### Calculated mean nearest-neighbour distance, band gap and density of crystals that contain oxygen

Shown below are 10 crystals that contain oxygen with their mean nearest-neighbour distance, band gap and density. All values were calculated with WC using SIESTA.

| crystal | structure | mean nearest-neighbour distance (Å) | band gap (eV) | density (g/cm³) |
|---|---|---|---|---|
| Si3SnO8 | Fmm2 | 1.64 | 3.29 | 2.27 |
| VWO4 | Cmmm | 1.94 | 0.00 | 7.88 |
| ZrHfTiGeO8 | Pmmm | 1.97 | 1.38 | 6.34 |
| LiAlO2 | R-3m | 1.97 | 6.15 | 3.34 |
| HfTiCd2O6 | R3 | 2.03 | 2.17 | 7.33 |
| Sc2HfO5 | Cmc2_1 | 2.03 | 4.61 | 5.44 |
| K2HBrO | P2_1/m | 2.04 | 3.72 | 2.59 |
| BaAu2SnO4 | P-3m1 | 2.08 | 0.00 | 7.91 |
| NbPb2BiO6 | P4/mmm | 2.23 | 0.00 | 8.87 |
| SnO | rock salt | 2.53 | 0.00 | 6.91 |

Of the crystals in the table, NbPb2BiO6 has the highest density at 8.87 g/cm³, and Si3SnO8 has the lowest, at 2.27 g/cm³. On the whole, the crystals whose band gap is larger are those whose density is lower. LiAlO2 and Si3SnO8 go against this tendency. The band gap of LiAlO2 is larger (6.15 eV against 3.29 eV), while its density is higher: 3.34 g/cm³ against 2.27 g/cm³.